Fermi velocity, maximum zone-centre phonon frequency without LO shift, Debye temperature and Young's modulus for a set of crystals that contain boron

This table contains 6 crystals that contain boron together with their Fermi velocity, maximum zone-centre phonon frequency without LO shift, Debye temperature and Young's modulus, each calculated with PBEsol as implemented in VASP 6.6.1.

| crystal | mean Fermi velocity (×10⁵ m/s) | max. phonon at Γ, no LO shift (cm⁻¹) | elastic Debye temperature (K) | Young's modulus (GPa) |
|---|---|---|---|---|
| TiB (rock salt) | 5.776 | 538.44 | 654 | 218.2 |
| TiNbB (P3m1) | 2.682 | 588.18 | 460 | 173.3 |
| ZrTaB2 (P4/mmm) | 7.681 | 638.62 | 526 | 328.7 |
| InBAsP (R3m) | 7.341 | 707.02 | 372 | 114.8 |
| ScBN2 (P4/mmm) | 4.803 | 719.80 | 934 | 331.8 |
| CrB (Cmcm) | 3.378 | 841.36 | 991 | 567.3 |

The highest Debye temperature in the table is found for CrB, with 991 K. The lowest Debye temperature is that of InBAsP, with 372 K. A higher Debye temperature is mostly accompanied by a higher Young's modulus in this table. TiB and ZrTaB2 do not follow this trend. TiB has the higher Debye temperature (654 K against 526 K), but its Young's modulus is lower (218.2 GPa against 328.7 GPa).